Calculations with PBEsol in the unnamed plane-wave code supply the density of states near the Fermi level and mean nearest-neighbour distance of the 11 crystals that contain gold gathered in the following table. Mean atomic masses are taken from the formula rather than from the calculations.

| crystal | structure | DOS within 0.2 eV of the Fermi level (states/eV per atom) | mean nearest-neighbour distance (Å) | mean atomic mass (u) |
|---|---|---|---|---|
| YAu2 | I4/mmm | 0.36 | 2.98 | 160.95 |
| Ag2AuSn | Pm | 0.29 | 2.91 | 132.85 |
| CuAu7 | Fm-3m | 0.31 | 2.85 | 180.29 |
| In2CuAu3 | P4mm | 0.31 | 2.77 | 147.35 |
| CuAuPd2Sn2 | P-3m1 | 0.27 | 2.70 | 118.46 |
| NbAu2 | P6/mmm | 0.31 | 2.69 | 162.28 |
| Cu3Au3Sn2 | R-3m | 0.26 | 2.64 | 127.37 |
| Cu2Au | antifluorite | 0.29 | 2.51 | 108.02 |
| Fe2Co3Au3 | P4mm | 0.77 | 2.51 | 109.92 |
| Au2SiSbP | Amm2 | 0.39 | 2.42 | 114.95 |
| Au4SiPbAs2P2 | Amm2 | 0.36 | 2.38 | 123.50 |

At the top of the range in mean nearest-neighbour distance stands YAu2 with 2.98 Å, while Au4SiPbAs2P2, with 2.38 Å, sits at the bottom. A larger mean nearest-neighbour distance is, for the most part, accompanied by a higher mean atomic mass. One exception is Ag2AuSn: its mean nearest-neighbour distance is larger than that of NbAu2 (2.91 Å against 2.69 Å), yet its mean atomic mass, 132.85 u, is lower than that of NbAu2, 162.28 u. Similar in mean nearest-neighbour distance (2.70 Å and 2.69 Å), the crystals CuAuPd2Sn2 and NbAu2 nonetheless differ markedly in mean atomic mass, at 118.46 u and 162.28 u.